The table lists the formation energy, mean nearest-neighbour distance and band gap of 10 crystals of four elements, as calculated with r2SCAN+rVV10 in VASP. Unlike the other values, the mean atomic mass is obtained from the formula alone.

| crystal | formation energy (eV/atom) | mean atomic mass (u) | mean nearest-neighbour distance (Å) | band gap (eV) |
|---|---|---|---|---|
| YSc4GaN6 (Cm) | −1.835 | 35 | 2.19 | 0.81 |
| Na2NbSbO6 (R-3) | −2.293 | 36 | 2.04 | 3.20 |
| Ga2InBN4 (P3m1) | −0.178 | 40 | 1.81 | 1.39 |
| Al2GaSbP2 (P3m1) | −0.414 | 51 | 2.41 | 0.26 |
| NbSnSe3S (P3m1) | −0.580 | 80 | 2.63 | 0.00 |
| NbWMo2Se8 (P-6m2) | −0.763 | 92 | 2.55 | 0.00 |
| HfPtSe2S2 (P3m1) | −1.089 | 99 | 2.51 | 0.67 |
| ZrMoTe2Se2 (Pm) | −0.727 | 100 | 2.66 | 0.00 |
| In8WSe6S (P3m1) | −0.329 | 101 | 2.62 | 0.00 |
| WMoTe3Se (P2_1/m) | −0.298 | 124 | 2.63 | 0.86 |

A tendency is seen for the mean nearest-neighbour distance to be smaller in crystals whose band gap is larger. An exception is WMoTe3Se: its band gap is larger than that of Al2GaSbP2 (0.86 eV against 0.26 eV), yet its mean nearest-neighbour distance is larger (2.63 Å against 2.41 Å). Crystals that contain selenium, 6 in number, have a mean band gap of 0.26 eV. For the others the mean is 1.42 eV.